### Summary of mean nearest-neighbour distance, ionisation energy, minimum direct gap and electron affinity for single layers

This table holds calculated mean nearest-neighbour distance, ionisation energy, minimum direct gap and electron affinity for 16 single layers, obtained with r2SCAN in GPAW 26.7.0.

```
crystal   mean nearest-neighbour distance (Å)  ionisation energy (eV)  minimum direct gap (eV)  electron affinity (eV)
BAs                                     1.946                   5.100                      1.0                    4.12
AlS                                     2.318                   6.335                      3.1                    3.88
Al3Se2S                                 2.395                   6.134                      2.3                    3.83
W2SeS3                                  2.427                   5.763                      1.8                    3.91
MgGeBr6                                 2.520                   7.479                      2.0                    5.47
Pt2SnSe6                                2.532                   5.759                      1.6                    4.50
CdGeBr6                                 2.536                   7.308                      1.9                    5.42
TiSe2                                   2.556                   5.599                      0.3                    5.45
Sc2Ge2S5                                2.594                   6.157                      1.2                    4.99
HgBr2                                   2.664                   7.352                      2.6                    4.76
Sc2Sn2S5                                2.685                   5.731                      1.0                    5.44
ZrSe2                                   2.695                   6.011                      1.5                    5.11
Sc2Pb2S5                                2.712                   6.438                      1.8                    5.60
Ge2Bi2S5                                2.718                   5.909                      1.0                    5.01
ZrBr2                                   2.763                   4.556                      0.8                    3.83
BiBr3                                   2.885                   7.500                      3.5                    4.15
```

- Crystals with a higher ionisation energy mostly had a larger minimum direct gap as well.
- A counterexample was Sc2Ge2S5 compared with W2SeS3. Its ionisation energy of 6.157 eV exceeded the 5.763 eV of W2SeS3, but its minimum direct gap of 1.2 eV was smaller than the 1.8 eV of W2SeS3.
- The minimum direct gap ranged from 0.3 eV for TiSe2 to 3.5 eV for BiBr3.